## The lattice parameters a of crystals with the rock-salt structure

Here we turn to 9 crystals with the rock-salt structure. Their lattice parameters a, as calculated with PBE in VASP, are listed in the table that follows. The column for the mean atomic mass requires no calculation, as it is given by the formula of each crystal.

```
crystal  mean atomic mass (u)  a (Å)
IrBi                   200.60  5.628
HgOs                   195.41  5.433
RbTl                   144.92  7.684
PbB                    109.00  5.255
WS                     107.95  4.957
CsBr                   106.41  7.393
CdBr                    96.16  6.238
NaCd                    67.70  6.286
AlGa                    48.35  5.378
```

Setting the lattice parameter a beside the mean atomic mass, we see no recognizable trend in the values of this table. The lattice parameter a ranges from 4.957 Å for WS up to 7.684 Å for RbTl. A similar lattice parameter a does not guarantee a similar mean atomic mass. For HgOs and AlGa the lattice parameter a is 5.433 Å and 5.378 Å, but the mean atomic mass is 195.41 u and 48.35 u.